## Computed values for crystals that contain oxygen: mean nearest-neighbour distance and band gap

The table covers 7 crystals that contain oxygen. Its columns give the mean nearest-neighbour distance and band gap, as calculated with PBE in VASP.

| crystal | mean nearest-neighbour distance (Å) | band gap (eV) |
|---|---|---|
| LaGdCuO4 (I4mm) | 2.173 | 0.00 |
| MgOsO3 (R-3) | 1.998 | 0.00 |
| NbNO (I4_1md) | 1.939 | 1.14 |
| TiC2O6 (C222) | 1.429 | 2.70 |
| AlInI6O18 (P3) | 1.849 | 3.35 |
| Al3As2PO12 (C2) | 1.667 | 4.07 |
| ZrHfSi2O8 (P1) | 1.708 | 4.80 |

Crystals with a larger mean nearest-neighbour distance mostly have a smaller band gap. Compare ZrHfSi2O8 and TiC2O6. The mean nearest-neighbour distance is 1.708 Å for ZrHfSi2O8 and 1.429 Å for TiC2O6. The band gap is 4.80 eV for ZrHfSi2O8 and 2.70 eV for TiC2O6. So ZrHfSi2O8 has the larger mean nearest-neighbour distance but the larger band gap.